For 18 crystals of two elements, the table lists density, density of states near the Fermi level and volume per atom as calculated at the r2SCAN level in the unnamed plane-wave code.

\begin{tabular}{lrrrr}
\hline
crystal & structure & density (g/cm³) & DOS within 0.2 eV of the Fermi level (states/eV per atom) & volume per atom (Å³) \\
\hline
LaY & P3m1 & 5.38 & 1.494 & 35.166 \\
Mn2Al & I4/mmm & 6.71 & 0.922 & 11.291 \\
VPt3 & I4/mmm & 17.93 & 0.759 & 14.728 \\
CoN & zinc blende & 6.47 & 0.720 & 9.356 \\
HgTe & rock salt & 9.65 & 0.578 & 28.235 \\
Ta2Se5 & Cmmm & 6.33 & 0.567 & 28.348 \\
Mo2C & Pnnm & 9.11 & 0.551 & 12.393 \\
ZrAs & NiAs type & 6.58 & 0.531 & 20.954 \\
GaIn2 & fluorite & 6.53 & 0.494 & 25.394 \\
VGa & Cmcm & 7.20 & 0.470 & 13.915 \\
Ga2Ni & P-3m1 & 7.87 & 0.403 & 13.938 \\
VO2 & I4\_1/amd & 4.26 & 0.377 & 10.767 \\
TaW6 & Fmmm & 18.87 & 0.361 & 16.141 \\
CrN & rock salt & 5.99 & 0.301 & 9.152 \\
AgAu5 & R32 & 17.27 & 0.281 & 17.515 \\
Li2In & Cmcm & 3.83 & 0.255 & 18.589 \\
Ta4N5 & I4/m & 13.12 & 0.162 & 11.163 \\
Si3Sn2 & R-3m & 4.18 & 0.102 & 25.571 \\
\hline
\end{tabular}

There is no evident tendency linking volume per atom and density of states near the Fermi level among these entries.